We report here the minimum direct gap and volume per atom of 14 crystals that contain oxygen, each calculated with AM05 in VASP 6.6.1.

| crystal | structure | minimum direct gap (eV) | volume per atom (Å³) |
|---|---|---|---|
| K2PbO3 | Cmcm | 1.183 | 19.150 |
| Ba2TaBiO6 | C2/m | 2.478 | 15.615 |
| CaSnBi2O6 | R-3 | 2.812 | 15.075 |
| Ba2GeO4 | I4/mmm | 2.977 | 14.707 |
| ZrGeO3 | P4mm | 2.255 | 13.923 |
| LaScO3 | cubic perovskite | 2.775 | 13.116 |
| Sr2TiSnO6 | I4/m | 3.005 | 12.604 |
| SrTi2SnO6 | P4/mmm | 1.570 | 11.901 |
| Zr3SnO8 | Pm-3m | 0.416 | 10.913 |
| Mg2TiO4 | P4_122 | 3.498 | 10.753 |
| LaAlO3 | cubic perovskite | 3.566 | 10.733 |
| Zr3TiO8 | Pm-3m | 1.655 | 10.440 |
| LuYAl2O6 | Imm2 | 4.499 | 10.019 |
| SiGe2SnO8 | Cmmm | 1.685 | 9.776 |

Among the crystals listed, the largest minimum direct gap is found for LuYAl2O6, at 4.499 eV, while Zr3SnO8 has the smallest, at 0.416 eV. In the present data, volume per atom and minimum direct gap vary largely independently of each other. For Zr3SnO8 and Mg2TiO4, the volume per atom is nearly identical (10.913 Å³, 10.753 Å³), while the minimum direct gap differs clearly (0.416 eV, 3.498 eV).